Young's modulus and elastic constant C33 of crystals of space group P31m

Calculated with MACE-MPA-0 in MACE 0.3.16: Young's modulus and elastic constant C33 of 20 crystals of space group P31m.

| crystal | Young's modulus (GPa) | C33 (GPa) |
|---|---|---|
| Al5GaN6 | 270.2 | 319.3 |
| TaNbN | 265.1 | 379.5 |
| Ti5SiC6 | 214.4 | 300.3 |
| HfV2Si3C6 | 210.2 | 255.4 |
| NbAlN | 191.5 | 285.4 |
| ScGa3In2N6 | 139.7 | 253.9 |
| YSc3Ga3In2P9 | 95.1 | 143.9 |
| Al2Ga3InAs3N3 | 92.7 | 155.8 |
| Ga3B2SbAs3N3 | 80.4 | 115.3 |
| Al3Ga2InAs6 | 78.6 | 133.9 |
| In6As3P2N | 61.9 | 112.0 |
| Zn6Te5Se | 55.8 | 92.7 |
| Zn6Te5S | 55.8 | 94.0 |
| Zn6Te5O | 55.5 | 100.9 |
| Li4CS6O | 53.9 | 65.6 |
| In6Sb5N | 51.6 | 89.0 |
| Cd5CuO6 | 45.3 | 109.7 |
| Sc2AlGa3P5N | 41.1 | 79.8 |
| Na2SO | 40.5 | 90.4 |
| Mg3Si2GeAs6 | 35.5 | 99.7 |

- Mostly, the Young's modulus is higher in crystals whose elastic constant C33 is higher.
- Mg3Si2GeAs6 and Li4CS6O go against this. Mg3Si2GeAs6 has the higher elastic constant C33 (99.7 GPa against 65.6 GPa), yet its Young's modulus is lower: 35.5 GPa against 53.9 GPa.
- 270.2 GPa for Al5GaN6 is the highest Young's modulus listed. The lowest is 35.5 GPa, for Mg3Si2GeAs6.